**Results for crystals of three elements: Young's modulus, density, Poisson's ratio and elastic constant C11**

Listed below are 15 crystals of three elements together with their Young's modulus, density, Poisson's ratio and elastic constant C11, as obtained from calculations with SevenNet-l3i5+D3(BJ) in SevenNet.

| crystal | structure | Young's modulus (GPa) | density (g/cm³) | Poisson's ratio | C11 (GPa) |
|---|---|---|---|---|---|
| YPtSb | half-Heusler | 108 | 9.61 | 0.33 | 159 |
| NaBiSe2 | R-3m | 49 | 6.25 | 0.29 | 72 |
| In2AsP | P-4m2 | 73 | 5.15 | 0.30 | 101 |
| AlB5As6 | P-6m2 | 57 | 3.92 | 0.30 | 214 |
| Ga2InP3 | P6_3mc | 86 | 4.38 | 0.29 | 112 |
| Al3InO6 | R3 | 283 | 5.07 | 0.27 | 395 |
| ScAl5N6 | R3 | 238 | 3.34 | 0.28 | 331 |
| ZrTiS4 | P-3m1 | 71 | 3.69 | 0.21 | 130 |
| NbRhSi | half-Heusler | 129 | 7.46 | 0.40 | 269 |
| ScAl3O6 | R3 | 297 | 3.97 | 0.27 | 402 |
| Ca4PdS6 | R-3c | 64 | 3.36 | 0.31 | 88 |
| AlAgS2 | I-42d | 39 | 3.95 | 0.41 | 92 |
| HfSiC2 | P6_3mc | 140 | 7.22 | 0.36 | 275 |
| AlInAs2 | I-42d | 67 | 4.73 | 0.31 | 83 |
| ZnPbP2 | I-42d | 59 | 5.79 | 0.32 | 72 |

Taken as a group, the 3 crystals that contain phosphorus have a mean elastic constant C11 of 95 GPa, against 209 GPa for the rest of the table. The data suggest that Young's modulus and elastic constant C11 are linked, in the sense that a higher elastic constant C11 is mostly found together with a higher Young's modulus. A counterexample is provided by In2AsP and AlB5As6. The former has the higher Young's modulus, 73 GPa as opposed to 57 GPa, but the lower elastic constant C11, 101 GPa as opposed to 214 GPa.